Crystals that contain vanadium compared by degrees of spin polarisation near the Fermi level

Calculations with PBEsol, run in SIESTA, provide the degrees of spin polarisation near the Fermi level of the 7 crystals that contain vanadium in the table below. The mean atomic mass in the table follows from the formula rather than from the calculations.

| crystal | structure | degree of spin polarisation (%) | mean atomic mass (u) |
|---|---|---|---|
| VCo2 | CdI2 type | 28 | 56.27 |
| TiV3O6 | R3 | 32 | 29.67 |
| Ca2TiVO6 | P4/mmm | 40 | 27.50 |
| VPb2BiO6 | P4/mmm | 73 | 77.03 |
| Ca2ZrVO6 | P4/mmm | 81 | 31.83 |
| Ca2HfVO6 | P4/mmm | 83 | 40.56 |
| Ca2VSnO6 | P4/mmm | 88 | 34.58 |

The mean atomic mass does not follow the degree of spin polarisation near the Fermi level in any clear way here. If we average over the 4 crystals that contain calcium, we obtain a degree of spin polarisation near the Fermi level of 73 %. The remaining crystals give 44 %. The lowest degree of spin polarisation near the Fermi level belongs to VCo2 (28 %), the highest degree of spin polarisation near the Fermi level to Ca2VSnO6 (88 %). Each step down the group raises the degree of spin polarisation near the Fermi level, as the series Ca2TiVO6 40 %, Ca2ZrVO6 81 %, Ca2HfVO6 83 % shows.